### Results for films that contain zinc: calculated minimum direct gap, electron affinity and ionisation energy

This table reports calculated minimum direct gap, electron affinity and ionisation energy for 7 films that contain zinc. All values come from HSE06+D3(BJ) calculations performed in VASP. The crystal structures used in these calculations had previously been relaxed with PBEsol.

| crystal | crystal structure | film | minimum direct gap (eV) | electron affinity (eV) | ionisation energy (eV) |
|---|---|---|---|---|---|
| CdZnS2(11-20) | P3m1 | 3.9 Å | 3.8 | 3.12 | 6.91 |
| ZnS(110) | zinc blende | 7.6 Å | 3.7 | 3.05 | 6.77 |
| ZnCd4Se2S3(100) | Imm2 | 8.2 Å | 2.7 | 3.85 | 6.53 |
| ZnSe(10-10) | wurtzite | 10.3 Å | 2.8 | 3.40 | 6.25 |
| MgZn2O3(10-10) | – | 10 Å, Zn at the surface | 1.1 | 4.95 | 6.01 |
| Zn2Si2BiSb2As(11-20) | – | 8 Å, Bi at the surface | 0.8 | 4.15 | 4.73 |
| KZnBi(100) | P4/nmm | 4.7 Å | 0.5 | 2.53 | 3.01 |

With a minimum direct gap of 3.8 eV, CdZnS2(11-20) stands at the top of the set. KZnBi(100) stands at the bottom, with 0.5 eV. The data suggest a general tendency: where the minimum direct gap is larger, the ionisation energy is usually higher too. One departure from the trend concerns ZnSe(10-10) and ZnCd4Se2S3(100). With 2.8 eV against 2.7 eV, ZnSe(10-10) has the larger minimum direct gap, but its ionisation energy (6.25 eV) is lower than that of ZnCd4Se2S3(100) (6.53 eV).